### Calculated density, mean nearest-neighbour distance and formation energy of crystals that contain nitrogen

This table collects calculated density, mean nearest-neighbour distance and formation energy for 8 crystals that contain nitrogen. The calculations were carried out in VASP 6.6.1 with PBEsol.

```
crystal	density (g/cm³)	mean nearest-neighbour distance (Å)	formation energy (eV/atom)
Hf2N2O (P2)	10.87	2.0734	-2.30
ZrTi2MoN4 (R3m)	7.00	2.1367	-1.52
CdGeN2 (I-42d)	6.79	1.9637	-0.10
In3As2N (Imm2)	6.06	2.3290	-0.04
ScB3N4 (Cm)	3.27	1.5504	-1.07
Zr5HfN6 (P2/m)	8.48	2.2557	-1.98
WPN3 (Amm2)	6.40	1.7097	-0.43
Ta3Nb3CN5 (Cm)	11.90	2.1863	-1.22
```

Of the crystals in the table, Ta3Nb3CN5 has the highest density (11.90 g/cm³) and ScB3N4 has the lowest density (3.27 g/cm³). Broadly speaking, the formation energy falls as the density rises, though there are some exceptions. CdGeN2 goes against this. Its density is higher than that of ScB3N4 (6.79 g/cm³ against 3.27 g/cm³), yet its formation energy is higher (-0.10 eV/atom against -1.07 eV/atom). A further exception is found with Ta3Nb3CN5 and Zr5HfN6. Here Ta3Nb3CN5 has the higher density (11.90 g/cm³ against 8.48 g/cm³), yet its formation energy is higher than that of Zr5HfN6 (-1.22 eV/atom against -1.98 eV/atom).